## Results for crystals that contain gallium: density, maximum zone-centre phonon frequency without LO shift and minimum optical phonon frequency

The table lists the density, maximum zone-centre phonon frequency without LO shift and minimum optical phonon frequency of 9 crystals that contain gallium, calculated with PBE in Quantum ESPRESSO.

```
crystal,structure,density (g/cm³),"max. phonon at Γ, no LO shift (cm⁻¹)",min. optical phonon at Γ (cm⁻¹)
GaN,P6_3/mmc,5.959,640.97,-353.86
AlGa2As2P,I-4m2,4.238,377.50,80.91
LiGaO2,R-3m,4.924,553.43,186.86
Ga2O3,C2/m,5.681,713.24,104.41
Sr2TaGaO6,I4/m,6.866,810.26,-26.52
GaIn2Sb3,I-4m2,5.381,190.60,38.14
AlGa2SbAs2,P3m1,4.717,343.55,45.38
Al4GaP5,I-4m2,2.648,467.45,88.32
GaInB2N4,P-42m,5.801,881.57,176.00
```

Crystals with a higher maximum zone-centre phonon frequency without LO shift mostly had a higher density as well. A counterexample was Al4GaP5 compared with GaIn2Sb3. Its maximum zone-centre phonon frequency without LO shift of 467.45 cm⁻¹ exceeded the 190.60 cm⁻¹ of GaIn2Sb3, but its density of 2.648 g/cm³ was lower than the 5.381 g/cm³ of GaIn2Sb3. For the crystals that contain aluminium, 3 in all, the mean density came to 3.868 g/cm³. The others averaged 5.769 g/cm³.

The phonon frequencies were tabulated with imaginary values given as negative numbers, so a negative entry marked the structure as not stable in this form.